Calculated net spin moment per atom and mean nearest-neighbour distance across single layers

We compute the net spin moment per atom and mean nearest-neighbour distance of 19 single layers with PBEsol, using CP2K 2026.2, and collect the results in the table.

```
crystal    net moment per atom (μB)  mean nearest-neighbour distance (Å)
V2TeSe3                       0.333                               2.5164
VSe2                          0.210                               2.4736
ReSeS                         0.000                               2.4356
V3SnS8                        0.237                               2.3880
VSeS                          0.294                               2.3840
V2SeS3                        0.258                               2.3606
VS2                           0.292                               2.3306
MnAsS3                        0.405                               2.3278
MnPSe3                        0.918                               2.3205
Mn2P2Se5S                     0.978                               2.2585
Mn2AsPS6                      0.403                               2.1925
MnPSeS2                       0.987                               2.1830
FeRuTeC                       0.429                               2.1829
Mn2P2SeS5                     0.989                               2.1640
MnPS3                         0.990                               2.1489
MnBrO                         1.333                               2.1365
FeRuSeC                       0.393                               2.1166
CrClO                         1.000                               2.0826
CuF2                          0.333                               1.9204
```

A larger net spin moment per atom tends to go with a smaller mean nearest-neighbour distance in this set. MnPSeS2 and CuF2 run against this tendency: MnPSeS2 has the larger net spin moment per atom of the two (0.987 μB against 0.333 μB), yet its mean nearest-neighbour distance, 2.1830 Å, is larger than that of CuF2, 1.9204 Å. The table places MnBrO at the top in net spin moment per atom, with 1.333 μB, and ReSeS at the bottom, with 0.000 μB. The 8 crystals that contain manganese have a mean net spin moment per atom of 0.875 μB, the others one of 0.344 μB.